## Point defects in crystals that contain tantalum, substitution energy and distance to the site's neighbours

The table lists substitution energy and distance to the site's neighbours for 18 point defects in crystals that contain tantalum, all computed with PET-OMat-S in UPET 0.3.1.

| crystal | crystal structure | defect | substitution energy (eV) | mean distance to neighbours (Å) |
|---|---|---|---|---|
| Zr3Ta3Mo2Si4 | Amm2 | Mn-doped, cell of 24 atoms | 0.8 | 3.039 |
| Ta2AlC | P6_3/mmc | Zn-doped, cell of 32 atoms | 0.5 | 2.989 |
| Ta3Au | Pm-3n | Ag-doped, cell of 32 atoms | 1.2 | 2.925 |
| TiTaAl6 | P4/mmm | Sn-doped, cell of 32 atoms | 0.8 | 2.899 |
| TiTa2WSi4 | Pmm2 | Nb-doped, cell of 32 atoms | -0.1 | 2.819 |
| TaNbRu6 | P4/mmm | Ir-doped, cell of 32 atoms | -0.8 | 2.763 |
| Ta5Si3 | P6_3/mcm | Nb-doped, cell of 32 atoms | -0.1 | 2.650 |
| TaNi3 | Pmmn | Ti-doped, cell of 32 atoms | -0.3 | 2.585 |
| Ta4SeS | – | P-doped, sheet, cell of 24 atoms | 0.3 | 2.582 |
| TaCo3 | Cu3Au type | W-doped, cell of 32 atoms | 0.7 | 2.538 |
| ZrHfTaS6 | – | P-doped, sheet, cell of 27 atoms | 1.9 | 2.523 |
| TaB2 | P6/mmm | Ti-doped, cell of 24 atoms | -1.6 | 2.414 |
| TaNbC2 | P-3m1 | Bi-doped, cell of 32 atoms | 6.3 | 2.361 |
| Ba2TaAlO6 | P4/mmm | Cd-doped, cell of 40 atoms | 4.6 | 2.317 |
| Y2TaNbO8 | C2 | Hf-doped, cell of 24 atoms | 1.3 | 2.235 |
| TaNb3CN3 | P4mm | W-doped, cell of 32 atoms | 2.0 | 2.218 |
| Ta2NbN3 | P-6 | Zr-doped, cell of 36 atoms | -0.6 | 2.111 |
| TaC | P6_3mc | N-doped, cell of 32 atoms | -1.6 | 2.083 |

The substitution energy says little about the distance to the site's neighbours here.

Only neutral defects are considered, and their energies assume atoms are exchanged with the pure elements.